**Computed net spin moments per atom for crystals that contain manganese**

Using CP2K at the PBE level, we obtained the net spin moments per atom of 8 crystals that contain manganese, as listed below. The crystal structures used here had previously been relaxed with PBEsol. Unlike the other columns, the mean atomic mass is obtained from the formula rather than from the calculations.

\begin{tabular}{lrrr}
\hline
crystal & structure & mean atomic mass (u) & net moment per atom (μB) \\
\hline
MnHg3 & P4/mmm & 164 & 0.00 \\
TaMn2 & P6\_3/mmc & 97 & 0.30 \\
MnPb2O4 & I4/mmm & 76 & 0.00 \\
Mn3WO6 & R3 & 44 & 0.50 \\
MnSe2 & Pnma & 71 & 0.00 \\
LiMn6In3Sb3 & P-6m2 & 80 & 1.09 \\
TiMnNi2O6 & R3 & 32 & 0.10 \\
Mn5O8 & C2/m & 31 & 0.08 \\
\hline
\end{tabular}

For these crystals, knowing the net spin moment per atom gives little indication of the mean atomic mass.